**Results for crystals of four elements: formation energy and minimum direct gap**

The table lists formation energy and minimum direct gap for 10 crystals of four elements. All values were calculated with r2SCAN in VASP.

| crystal | structure | formation energy (eV/atom) | minimum direct gap (eV) |
|---|---|---|---|
| Si2GeSnSe8 | P3 | -0.13 | 0.4 |
| LaLu2AlO6 | Pmn2_1 | -3.50 | 4.2 |
| Mg4TiSiO8 | P3m1 | -3.07 | 5.1 |
| ScGaIn2N4 | I-4m2 | -0.50 | 1.0 |
| Ga2CuAsS2 | I-4m2 | -0.59 | 0.4 |
| ScInAu2S4 | P222_1 | -0.79 | 1.6 |
| ScAlIn2N4 | R-3m | -0.78 | 2.3 |
| SnPb4TeS4 | R3m | -0.58 | 0.6 |
| ZnHg2TeS2 | Imm2 | -0.38 | 0.2 |
| AlIn2Sb2P | I-4m2 | -0.26 | 0.6 |

The minimum direct gap ranges from 0.2 eV for ZnHg2TeS2 to 5.1 eV for Mg4TiSiO8. The minimum direct gap and the formation energy tend to move in opposite directions in this table. Compare ScGaIn2N4 with Ga2CuAsS2. The minimum direct gap is 1.0 eV for ScGaIn2N4 and 0.4 eV for Ga2CuAsS2. The formation energy is -0.50 eV/atom for ScGaIn2N4 and -0.59 eV/atom for Ga2CuAsS2, so ScGaIn2N4 has the higher formation energy despite its larger minimum direct gap.